**Calculated bulk modulus, volume per atom, Poisson's ratio and Young's modulus for crystals of three elements**

These 13 crystals of three elements are listed with their bulk modulus, volume per atom, Poisson's ratio and Young's modulus, which we calculated with PET-MAD-S 1.6 in UPET 0.3.1.

| crystal | structure | bulk modulus (GPa) | volume per atom (Å³) | Poisson's ratio | Young's modulus (GPa) |
|---|---|---|---|---|---|
| LiCdF3 | cubic perovskite | 67.3 | 16.3 | 0.3696 | 52.69 |
| CsPbBr3 | cubic perovskite | 19.9 | 41.9 | 0.3159 | 21.98 |
| Si22SnC | Amm2 | 89.0 | 19.6 | 0.2333 | 142.38 |
| Ba3PdO4 | I4/mmm | 89.1 | 18.1 | 0.3630 | 73.26 |
| SnPbF4 | P4/mmm | 76.5 | 16.8 | 0.3668 | 61.11 |
| Nb4As3P | C2 | 159.4 | 17.2 | 0.2617 | 227.88 |
| MgCu4S5 | I-4 | 83.2 | 18.2 | 0.4052 | 47.37 |
| Ga4As3N | P-43m | 81.9 | 19.4 | 0.2663 | 114.78 |
| Na5Ag3Se4 | P-43m | 35.5 | 23.7 | 0.2978 | 43.10 |
| LiBiBr6 | R-3 | 14.5 | 30.0 | 0.3863 | 9.88 |
| Ti3Mo5N8 | Pmm2 | 242.8 | 9.9 | 0.2141 | 416.45 |
| MgCd2Ag3 | P-3m1 | 71.0 | 18.5 | 0.3799 | 51.17 |
| InIrAs | half-Heusler | 127.6 | 19.6 | 0.4420 | 44.41 |

Poisson's ratio and Young's modulus roughly move against each other: where the Poisson's ratio is higher, the Young's modulus is mostly lower. Take LiCdF3 and Na5Ag3Se4: the Poisson's ratio is higher for LiCdF3 (0.3696 against 0.2978), but the Young's modulus is higher (52.69 GPa against 43.10 GPa).